**Density, band gap and mean nearest-neighbour distance for a set of crystals of three elements**

For 14 crystals of three elements, the table gives the density, band gap and mean nearest-neighbour distance. The calculations used r2SCAN+rVV10 as implemented in VASP. Mean atomic masses are taken from the formulas, not from the calculations.

| crystal | structure | density (g/cm³) | mean atomic mass (u) | band gap (eV) | mean nearest-neighbour distance (Å) |
|---|---|---|---|---|---|
| ScNbF8 | Amm2 | 4.155 | 29.0 | 4.23 | 1.9677 |
| Co3NiSi8 | Pm-3m | 5.089 | 38.3 | 0.00 | 2.2976 |
| LuSc3N4 | P-43m | 5.062 | 45.7 | 2.64 | 2.1272 |
| CsCaF3 | cubic perovskite | 4.200 | 46.0 | 8.01 | 2.4345 |
| Fe8CN | Fm-3m | 7.151 | 47.3 | 0.00 | 2.0563 |
| TiSiGe | P2 | 5.539 | 49.5 | 0.00 | 2.5763 |
| Re2MoO9 | P-3m1 | 6.335 | 51.0 | 0.00 | 1.8736 |
| ZrMoS4 | P-6m2 | 4.323 | 52.6 | 0.00 | 2.4922 |
| TaNb3P4 | C2 | 7.598 | 72.9 | 0.00 | 2.5372 |
| MgSnSe2 | P4mm | 4.540 | 75.2 | 0.63 | 2.6611 |
| TiCoSb | half-Heusler | 7.615 | 76.2 | 1.19 | 2.5296 |
| Sn8Se7S | P1 | 5.916 | 95.9 | 0.76 | 2.7091 |
| ReSeS | R3m | 8.675 | 99.1 | 0.00 | 2.4322 |
| VPt2Te6 | C2/m | 8.626 | 134.1 | 0.00 | 2.6998 |

Crystals with a higher mean atomic mass mostly have a larger mean nearest-neighbour distance as well. Compare ReSeS and TiSiGe. The mean atomic mass is 99.1 u for ReSeS and 49.5 u for TiSiGe. The mean nearest-neighbour distance of ReSeS, 2.4322 Å, is nevertheless smaller than that of TiSiGe, 2.5763 Å. The largest mean nearest-neighbour distance in the table is that of Sn8Se7S, 2.7091 Å. The smallest is that of Re2MoO9, 1.8736 Å.